# Table of mean nearest-neighbour distance and maximum atomic spin moment for crystals that contain oxygen

Below are the mean nearest-neighbour distance and maximum atomic spin moment of 9 crystals that contain oxygen. All values were calculated with HISS in the unnamed code.

| crystal | structure | mean nearest-neighbour distance (Å) | max. spin moment of an atom (μB) |
|---|---|---|---|
| IrWO4 | I4_1md | 1.936 | 0.6 |
| SrCuO2 | Cmcm | 2.078 | 0.8 |
| BaSrCo4O6 | C2/m | 1.993 | 0.9 |
| SrCo2O3 | Cmmm | 1.976 | 0.9 |
| Y2NiO4 | I4/mmm | 2.024 | 1.7 |
| La2NiO4 | I4/mmm | 2.126 | 1.7 |
| NiO | R-3m | 2.082 | 1.7 |
| AlFeAu2O4 | R-3m | 1.996 | 4.2 |
| Ba2TaFeO6 | Fm-3m | 2.166 | 4.3 |

The smallest mean nearest-neighbour distance in the table belonged to IrWO4 (1.936 Å), the largest to Ba2TaFeO6 (2.166 Å). Where the mean nearest-neighbour distance was larger, the maximum atomic spin moment was usually larger too. SrCuO2 and AlFeAu2O4 went against this. SrCuO2 had the larger mean nearest-neighbour distance, 2.078 Å against 1.996 Å, but its maximum atomic spin moment, 0.8 μB, was smaller than the 4.2 μB of AlFeAu2O4. With almost equal mean nearest-neighbour distance (1.993 Å for BaSrCo4O6, 1.996 Å for AlFeAu2O4), the two differed clearly in maximum atomic spin moment, at 0.9 μB and 4.2 μB.